Listed below are 13 crystals that contain strontium together with their net spin moments per atom, as calculated with WC using SIESTA 5.4.2. All calculations start from structures relaxed beforehand with PBEsol. The mean atomic mass in the table is not a calculated result but follows directly from the chemical formula.

```
crystal     structure  mean atomic mass (u)  net moment per atom (μB)
SrCoNO2        P4/mmm                 38.51                      0.11
Sr2ZrRuO6      P4/mmm                 46.35                      0.14
Sr2ZrRuO6        I4/m                 46.35                      0.20
SrCaZrRuO6        I-4                 41.60                      0.20
SrFePbBiO6      F-43m                 65.56                      0.29
BaSrFeBiO6      F-43m                 58.58                      0.30
Sr2TiMnO6      P4/mmm                 37.40                      0.30
Sr2HfMnO6      P4/mmm                 50.47                      0.30
SrCaRu2O6        Imm2                 42.58                      0.36
Sr2CoNiO6      P4/mmm                 38.89                      0.37
Sr2MnO4        I4/mmm                 42.02                      0.43
Sr2MnS4        I4/mmm                 51.20                      0.46
Sr2MnCoO6      P4/mmm                 38.51                      0.53
```

Among these crystals, Sr2MnCoO6 has the largest net spin moment per atom, at 0.53 μB, and SrCoNO2 the smallest, at 0.11 μB. Knowing the mean atomic mass of a crystal in this table gives no clear indication of its net spin moment per atom. The net spin moment per atom of SrCaZrRuO6 is 0.20 μB and that of Sr2MnO4 is 0.43 μB, a clear difference, even though their mean atomic mass is nearly equal at 41.60 u and 42.02 u. Averaged over the 3 crystals that contain zirconium, the net spin moment per atom is 0.18 μB. For the remaining crystals the mean is 0.34 μB. These calculations leave open whether every crystal listed can be made, and several exist only on paper.